### Results for crystals of space group P3 that contain sulfur: lattice parameter c and formation energy

The table below lists lattice parameter c and formation energy for 6 crystals of space group P3 that contain sulfur. All values were calculated with MACE-MPA-0 in MACE 0.3.16.

```
crystal         c (Å)  formation energy (eV/atom)
Na6S5O         5.4722                     −0.9213
Na2SnBiAsS6    6.9219                     −0.5517
K2SnBiAsS6     7.5588                     −0.6156
Tl2SnBiAsS6    7.6416                     −0.3337
Cr3Ag2TeSeS5   8.3786                     −0.4173
Cr3Ag2TeSe4S2  8.6259                     −0.3310
```

Cr3Ag2TeSe4S2 has the largest lattice parameter c in the table, at 8.6259 Å. Na6S5O has the smallest, at 5.4722 Å. Sorting by formation energy roughly sorts by lattice parameter c too. A higher formation energy mostly means a larger lattice parameter c. The trend fails for Na2SnBiAsS6 and K2SnBiAsS6. Of the two, Na2SnBiAsS6 has the higher formation energy, at −0.5517 eV/atom against −0.6156 eV/atom. Yet its lattice parameter c of 6.9219 Å is smaller than the 7.5588 Å of K2SnBiAsS6.